Here we have 11 crystals with the rock-salt structure, and the table gives their band gaps as we calculate them with PBEsol in Elk 10.4.9. Before these calculations, we relax the crystal structures with a different method, PBE. We work out the mean atomic mass from the formula, so it isn't a result of the calculations.

| crystal | mean atomic mass (u) | band gap (eV) |
|---|---|---|
| NaCl | 29.2 | 4.8 |
| LiBr | 43.4 | 4.7 |
| CaO | 28.0 | 3.6 |
| CaSe | 59.5 | 2.0 |
| AgBr | 93.9 | 0.5 |
| PbS | 119.6 | 0.4 |
| YBi | 148.9 | 0.0 |
| ScSb | 83.4 | 0.0 |
| TiSi | 38.0 | 0.0 |
| InTe | 121.2 | 0.0 |
| HfAs | 126.7 | 0.0 |

If we compare any two crystals, the one with the higher mean atomic mass most often has the smaller band gap. Not every pair follows it. AgBr has a mean atomic mass of 93.9 u and TiSi one of 38.0 u, but the band gap of AgBr is 0.5 eV, which is larger than the 0.0 eV of TiSi.